Poisson's ratio and Young's modulus of crystals that contain hydrogen

Using PET-OMat-S+D3(BJ) in UPET 0.3.1, we obtained the Poisson's ratio and Young's modulus of 11 crystals that contain hydrogen. The table shows them.

```
crystal	structure	Poisson's ratio	Young's modulus (GPa)
K2Na2H4SeS3	Cm	0.3534	16
H2C9S2Br2N2	P-1	0.2430	23
Li2HCl	R-3m	0.2256	59
SrCaH4	P4/nmm	0.1962	74
SrScGeH	P-6m2	0.2671	76
Sr2CaGa3Sn3H3	R3	0.2187	77
CaH2	fluorite	0.2019	92
CaLiH3	cubic perovskite	0.0775	132
InHO2	Pa-3	0.3197	170
LuHO2	Pa-3	0.3228	173
AlHO2	Pa-3	0.2236	356
```

The Young's modulus does not follow the Poisson's ratio in any clear way here. Compare Li2HCl and AlHO2. Their Poisson's ratios, 0.2256 and 0.2236, are almost equal. Their Young's moduli, 59 GPa and 356 GPa, are clearly different.